Calculated effective electron mass, minimum direct gap and effective hole mass of crystals of three elements

The table below gives the effective electron mass, minimum direct gap and effective hole mass of 11 crystals of three elements, all calculated with MS2 in GPAW. Bear in mind that the structures were relaxed with a different method, PBE, before these runs.

```
crystal	structure	electron mass (mₑ)	minimum direct gap (eV)	hole mass (mₑ)
Si3SnO8	Immm	0.32	3.773	1.41
Al3As2P	P3m1	0.33	2.591	0.35
YAlN2	R3m	0.24	2.542	2.47
Y2MgS4	P-6m2	0.75	2.273	2.10
Al4As3P	Amm2	0.31	1.803	0.30
Zn2SeS	P3m1	0.15	1.731	0.36
In2Ge2O7	Fd-3m	0.17	1.355	1.77
Ga4As3P	Amm2	0.06	0.913	0.13
Ga2Ge2O7	Fd-3m	0.15	0.899	1.53
Ga8As7P	Pm	0.05	0.763	0.11
InCu7O4	C2/m	0.19	0.639	1.44
```

The minimum direct gap ranges from 0.639 eV for InCu7O4 up to 3.773 eV for Si3SnO8. The table suggests that the effective electron mass tends to be larger in crystals whose minimum direct gap is larger, at least as a rule. The trend breaks down for Ga4As3P and InCu7O4. Although Ga4As3P has the larger minimum direct gap of the two (0.913 eV and 0.639 eV), its effective electron mass is smaller than that of InCu7O4 (0.06 mₑ and 0.19 mₑ). Averaged over the 3 crystals that contain gallium, the minimum direct gap is 0.858 eV. For the others it is 2.088 eV.